## Arsenic-doped crystals that contain selenium compared by distance to the site's neighbours, change in volume per atom and substitution energy

Below are distance to the site's neighbours, change in volume per atom and substitution energy for 7 arsenic-doped crystals that contain selenium. All values come from PBEsol calculations run in VASP.

```
crystal     crystal structure                                                              defect  mean distance to neighbours (Å)  change in volume (%)  substitution energy (eV)
Mg4TeSe3                P-43m                                          As-doped, cell of 32 atoms                            2.612                  0.18                       2.8
Cd2HgTe2Se               P3m1                                          As-doped, cell of 24 atoms                            2.589                 -0.70                       1.6
CdPbTeSe                  R3m  As-doped, +3% biaxial strain in the (0001) plane, cell of 28 atoms                            2.887                 -1.56                       1.1
Al2Se3                     R3                                          As-doped, cell of 40 atoms                            2.470                 -0.03                       1.1
Cd2SnTeSe2               P3m1                                          As-doped, cell of 24 atoms                            2.835                 -0.93                       0.9
Sn3Te2Se                P-3m1                                          As-doped, cell of 24 atoms                            2.915                 -1.00                       0.8
PtTeSe                   P3m1                                          As-doped, cell of 27 atoms                            2.561                 -0.66                       0.1
```

Most crystals with a larger distance to the site's neighbours have a smaller change in volume per atom, with some exceptions. Compare As-doped Mg4TeSe3 and As-doped PtTeSe. With 2.612 Å, the distance to the site's neighbours of As-doped Mg4TeSe3 is larger than the 2.561 Å of As-doped PtTeSe, yet its change in volume per atom, 0.18 %, is larger than -0.66 %. Crystals that contain cadmium, 3 in number, average -1.06 % in change in volume per atom, compared with -0.38 % for the rest. At 0.18 %, the change in volume per atom of As-doped Mg4TeSe3 is the largest in the table. At -1.56 %, that of As-doped CdPbTeSe is the smallest.